Computed minimum direct gap and surface energy relative to the bulk and H2 for films with (11-20) faces that contain germanium

For 6 films with (11-20) faces that contain germanium, the minimum direct gap and surface energy relative to the bulk and H2 were calculated with PBE, using the unnamed code, and are collected in the table.

```
crystal	crystal structure	film	minimum direct gap (eV)	surface energy against bulk and H2 (J/m²)
GeSn(11-20)	R-3m	8.8 Å, H-capped	0.23	0.275
Ge3Sn(11-20)	R3m	6.4 Å, H-capped	1.15	0.328
GeSn3(11-20)	P3m1	6.8 Å, H-capped	1.18	0.398
SiGe4Sn(11-20)	P3m1	6.2 Å, H-capped	1.46	0.248
Si3Ge(11-20)	P3m1	11.7 Å, H-capped	1.56	0.177
SiGe(11-20)	wurtzite	7.9 Å, H-capped	2.06	0.225
```

The highest surface energy relative to the bulk and H2 in the table is found for GeSn3(11-20) (0.398 J/m²), the lowest for Si3Ge(11-20) (0.177 J/m²). Where the surface energy relative to the bulk and H2 is higher, the minimum direct gap is usually smaller.

An exception is seen for GeSn3(11-20) and GeSn(11-20): GeSn3(11-20) has the higher surface energy relative to the bulk and H2 of the two (0.398 J/m² against 0.275 J/m²), yet its minimum direct gap is larger (1.18 eV against 0.23 eV). A mean surface energy relative to the bulk and H2 of 0.217 J/m² is found for the 3 crystals that contain silicon. For the others, the mean is 0.334 J/m².